VASP 6.6.1 calculations at the PBEsol level supplied the maximum shift of a host atom and outward shift of the neighbours of the 11 point defects in crystals that contain indium collected here.

| crystal | crystal structure | defect | max. shift of a host atom (Å) | mean outward shift of neighbours (Å) |
|---|---|---|---|---|
| In2Ag9Au | P4/mmm | Au-on-In antisite, cell of 24 atoms | 0.034 | −0.02 |
| Al5InP6 | P3m1 | P vacancy (site 5 of 6), cell of 47 atoms | 0.435 | −0.17 |
| AlGa2InO6 | R3 | Ga-on-In antisite, cell of 40 atoms | 0.152 | −0.11 |
| In5As4P | R3m | In vacancy (site 1 of 5), cell of 29 atoms | 0.413 | −0.39 |
| InTlS2 | R-3m | Tl vacancy, cell of 27 atoms | 0.090 | 0.01 |
| In8As7P | I-42m | P-on-As antisite (site 2 of 3), cell of 32 atoms | 0.066 | −0.06 |
| InAs | wurtzite | In vacancy, cell of 35 atoms | 0.435 | −0.34 |
| ScGa2InO6 | R3 | Ga vacancy (site 2 of 2), cell of 39 atoms | 0.268 | 0.20 |
| Y3Al2InN6 | P31m | N vacancy (next to 1 In and 3 Y), cell of 35 atoms | 0.140 | −0.07 |
| YV2InO8 | I-4 | V vacancy (site 1 of 2), cell of 23 atoms | 0.504 | 0.33 |
| AlInSbN | P3m1 | Sb-on-In antisite (3-fold site), cell of 32 atoms | 0.061 | 0.06 |

Across the table, maximum shifts of a host atom run from 0.034 Å for the Au-on-In antisite in In2Ag9Au to 0.504 Å for the V vacancy in YV2InO8. No clear link between maximum shift of a host atom and outward shift of the neighbours emerges from these rows.